The mean nearest-neighbour distance, density and formation energy of 12 crystals of space group F-43m that contain indium appear in the table that follows. They come from calculations with PET-MAD-S 1.6, carried out in UPET 0.3.1. The mean atomic mass is simply worked out from the formula, and so stands apart from the calculated values.

| crystal | mean nearest-neighbour distance (Å) | mean atomic mass (u) | density (g/cm³) | formation energy (eV/atom) |
|---|---|---|---|---|
| In2AuBi | 3.201 | 158.9 | 10.45 | 0.08 |
| InBSF4 | 1.838 | 33.4 | 4.39 | -2.08 |
| LiIn2Ag | 2.968 | 86.1 | 7.11 | -0.16 |
| GaInSb2 | 2.715 | 107.0 | 5.55 | -0.21 |
| MgZrInIr | 2.862 | 105.6 | 9.72 | -0.48 |
| InBTeF4 | 1.895 | 47.0 | 5.11 | -2.15 |
| InBSeF4 | 1.855 | 40.1 | 4.95 | -2.12 |
| LiIn2Cu | 2.878 | 75.0 | 6.79 | -0.04 |
| LiMgIn2 | 3.060 | 65.2 | 4.91 | -0.15 |
| AlInAs2 | 2.512 | 72.9 | 4.73 | -0.47 |
| InCu2Au | 2.725 | 109.7 | 11.70 | -0.01 |
| CaLiIn2 | 3.139 | 69.2 | 4.82 | -0.39 |

- Crystals with a higher formation energy tend, on the whole, to have a larger mean nearest-neighbour distance as well.
- Compare InCu2Au with CaLiIn2: InCu2Au has the higher formation energy, -0.01 eV/atom as against -0.39 eV/atom, and yet its mean nearest-neighbour distance (2.725 Å) is smaller than that of CaLiIn2 (3.139 Å).
- Of the crystals listed, 3 contain fluorine. Their mean formation energy is -2.12 eV/atom, against -0.20 eV/atom for the others.